Calculated effective electron mass, minimum direct gap and Poisson's ratio are given for 8 crystals that contain tin, using PBEsol as implemented in CP2K.

```
crystal	structure	electron mass (mₑ)	minimum direct gap (eV)	Poisson's ratio
Ti3SnS8	P-4	1.994	1.35	0.258
TaCoSn	half-Heusler	1.307	1.49	0.283
GeSnC6	P-42m	0.487	0.82	0.192
VCoSn	half-Heusler	0.399	1.11	0.347
SnSb2O6	P-31m	0.322	1.11	0.307
Si2GeSnO8	Pmmm	0.261	1.78	0.250
Ge4SnTe2S3	R3m	0.159	0.31	0.282
SnPb4Te5	I4/mmm	0.119	0.44	0.238
```

Across these crystals, Poisson's ratio does not follow minimum direct gap in any evident way.